### Computed minimum direct gap and effective electron mass for crystals of space group P4/nmm

For 10 crystals of space group P4/nmm, the minimum direct gap and effective electron mass come from calculations with GLLB-SC in GPAW. The table collects them. Before these calculations, the structures had been relaxed with PBEsol. The mean atomic mass comes from the formula, not from the calculations.

```
crystal  minimum direct gap (eV)  electron mass (mₑ)  mean atomic mass (u)
PbIF                         3.5                 0.4                   118
SrCdBiF                      1.0                 0.2                   107
BaIF                         6.5                 0.5                    94
PbClF                        5.9                 0.5                    87
BaBrF                        8.3                 0.5                    79
BaClF                        9.4                 0.6                    64
BaCuSF                       3.1                 0.4                    63
SrClF                       10.0                 0.6                    47
SrCdF4                       7.4                 0.8                    46
SrMgF4                      11.5                 0.6                    31
```

In general, a larger minimum direct gap goes with a larger effective electron mass. Compare BaClF with SrCdF4. The minimum direct gap is 9.4 eV for BaClF and 7.4 eV for SrCdF4. The effective electron mass is 0.6 mₑ for BaClF and 0.8 mₑ for SrCdF4, so it is smaller for the crystal with the larger minimum direct gap. The series BaClF 9.4 eV, BaBrF 8.3 eV, BaIF 6.5 eV replaces one element by the next one down its group. The minimum direct gap decreases at every step. The minimum direct gap ranges from 1.0 eV for SrCdBiF to 11.5 eV for SrMgF4.